This table holds calculated ionisation energy and electron affinity for 6 films that contain oxygen. The calculations used WC and were run in SIESTA 5.4.2. Before these calculations, I relaxed the crystal structures with PBEsol.

| crystal | crystal structure | film | ionisation energy (eV) | electron affinity (eV) |
|---|---|---|---|---|
| Ca4As2O(100) | I4/mmm | 11.2 Å | 2.4 | 2.3 |
| ZrHfO4(001) | P2_1 | 10.4 Å | 4.3 | 0.9 |
| Ga2CO(11-20) | R3m | 8.2 Å | 4.9 | 4.8 |
| Cu3AuO2(0001) | R-3m | 11.6 Å | 5.3 | 5.2 |
| TiCrO4(100) | Pmn2_1 | 7.3 Å | 5.3 | 5.3 |
| GaPO4(100) | I-4 | 7.4 Å | 8.5 | 5.3 |

Crystals with a larger electron affinity mostly have a higher ionisation energy as well. Against this trend, Ca4As2O(100) has an ionisation energy of 2.4 eV, which is lower than the 4.3 eV of ZrHfO4(001), although its electron affinity of 2.3 eV is larger than the 0.9 eV of ZrHfO4(001). Of the crystals in the table, GaPO4(100) has the highest ionisation energy, at 8.5 eV, and Ca4As2O(100) has the lowest ionisation energy, at 2.4 eV.